# Overview of mean nearest-neighbour distance, longitudinal speed of sound and bulk modulus in crystals that contain phosphorus

The values below are mean nearest-neighbour distance, longitudinal speed of sound and bulk modulus of 14 crystals that contain phosphorus, computed with PET-MAD-S 1.6 as implemented in UPET 0.3.1.

\begin{tabular}{lrrrr}
\hline
crystal & structure & mean nearest-neighbour distance (Å) & longitudinal speed of sound (km/s) & bulk modulus (GPa) \\
\hline
Y3TlP4 & Pm-3m & 2.85 & 4.96 & 76 \\
K8SbP5 & Amm2 & 2.93 & 4.02 & 20 \\
Rb2K2ZnP2 & R3m & 2.87 & 3.41 & 18 \\
B3SbP2 & Imm2 & 2.00 & 8.45 & 148 \\
MgCdGe2P4 & I-4 & 2.39 & 5.47 & 68 \\
Al5As2P3 & Imm2 & 2.39 & 6.75 & 74 \\
Al6SbAs3P2 & P31m & 2.44 & 5.96 & 68 \\
LiPSe2 & Cc & 2.37 & 3.35 & 21 \\
Al2In3Sb4P & R3m & 2.67 & 4.03 & 49 \\
Li4Zn4Sb3P & P-43m & 2.58 & 4.40 & 47 \\
Y4P2SeS2 & P-42m & 2.70 & 4.33 & 51 \\
In2SbP & Cm & 2.63 & 4.03 & 53 \\
Al2AsP & R3m & 2.40 & 6.54 & 73 \\
AlGa3Bi2SbP & Cm & 2.53 & 3.88 & 50 \\
\hline
\end{tabular}

The bulk modulus generally follows the longitudinal speed of sound: a higher longitudinal speed of sound mostly comes with a higher bulk modulus. The tendency does not hold for Li4Zn4Sb3P and In2SbP. With 4.40 km/s against 4.03 km/s, Li4Zn4Sb3P leads in longitudinal speed of sound, while its bulk modulus of 47 GPa is lower than the 53 GPa of In2SbP. The 3 crystals that contain arsenic have a mean longitudinal speed of sound of 6.42 km/s, the others a mean of 4.58 km/s.